# Computed volume per atom and formation energy for crystals of four elements

I computed the volume per atom and formation energy for 14 crystals of four elements with WC, using SIESTA, and collect the results in the following table.

| crystal | volume per atom (Å³) | formation energy (eV/atom) |
|---|---|---|
| KLaTi2O6 (Amm2) | 11.8 | -3.289 |
| CuAgPdSb (F-43m) | 16.7 | -0.028 |
| BaSrZr2O6 (Amm2) | 14.4 | -3.508 |
| ZrHfNb2O8 (Pm) | 11.0 | -3.087 |
| Cd4TeSeS2 (Pm) | 27.9 | -0.528 |
| Al2In2AsP3 (Pmm2) | 23.7 | -0.373 |
| HfTiMoN3 (P3m1) | 10.3 | -1.585 |
| ZrSnPb2O6 (P4/mmm) | 14.0 | -2.069 |
| MgZn2CdSe4 (P-42m) | 25.3 | -0.746 |
| Al2GaAsP2 (Imm2) | 21.5 | -0.497 |
| ZrVPd2Si4 (Pmmm) | 14.4 | -0.533 |
| GaIn2BiO6 (R3) | 12.8 | -1.546 |
| TiTaRhRu (P4mm) | 15.0 | -0.571 |
| YTaPb2O6 (P4/mmm) | 14.5 | -2.418 |

Crystals with a larger volume per atom mostly have a higher formation energy as well. One counterexample is BaSrZr2O6 compared with HfTiMoN3. Its volume per atom is larger (14.4 Å³ versus 10.3 Å³), while its formation energy is lower (-3.508 eV/atom versus -1.585 eV/atom). The formation energy is highest for CuAgPdSb, with -0.028 eV/atom, and lowest for BaSrZr2O6, with -3.508 eV/atom. The mean formation energy is -2.653 eV/atom among the 6 crystals that contain oxygen and -0.608 eV/atom among the others. The volume per atom is nearly the same for ZrVPd2Si4 and YTaPb2O6 (14.4 Å³ and 14.5 Å³), yet their formation energies differ clearly: -0.533 eV/atom and -2.418 eV/atom.

A calculation of this type does not tell me whether a crystal can be made, and some of those listed exist only on paper.